Data: shear modulus and formation energy of crystals that contain indium

For each of 8 crystals that contain indium, the table gives shear modulus and formation energy. These are PBE results obtained with the unnamed plane-wave code.

<table>
<tr><th>crystal</th><th>structure</th><th>shear modulus (GPa)</th><th>formation energy (eV/atom)</th></tr>
<tr><td>In3BN4</td><td>Cmc2_1</td><td>64.83</td><td>0.1266</td></tr>
<tr><td>InN</td><td>wurtzite</td><td>53.21</td><td>0.1195</td></tr>
<tr><td>GaIn2As2N</td><td>Imm2</td><td>31.37</td><td>-0.0166</td></tr>
<tr><td>AlIn2N3</td><td>Cm</td><td>68.96</td><td>-0.3265</td></tr>
<tr><td>Sc6In2CN</td><td>Fm-3m</td><td>82.27</td><td>-0.9232</td></tr>
<tr><td>YSc2Al2InN6</td><td>P1</td><td>54.92</td><td>-1.2126</td></tr>
<tr><td>Sc4InN5</td><td>I4/mmm</td><td>133.84</td><td>-1.4247</td></tr>
<tr><td>YSc4InN6</td><td>C2</td><td>124.84</td><td>-1.4488</td></tr>
</table>

In most cases, the higher the formation energy, the lower the shear modulus. The tendency does not hold for In3BN4 and GaIn2As2N. Although the formation energy of In3BN4 (0.1266 eV/atom) is higher than that of GaIn2As2N (-0.0166 eV/atom), its shear modulus (64.83 GPa) is higher than that of GaIn2As2N (31.37 GPa). Compared with YSc2Al2InN6, AlIn2N3 too has the higher formation energy (-0.3265 eV/atom against -1.2126 eV/atom) but a shear modulus that is higher (68.96 GPa against 54.92 GPa).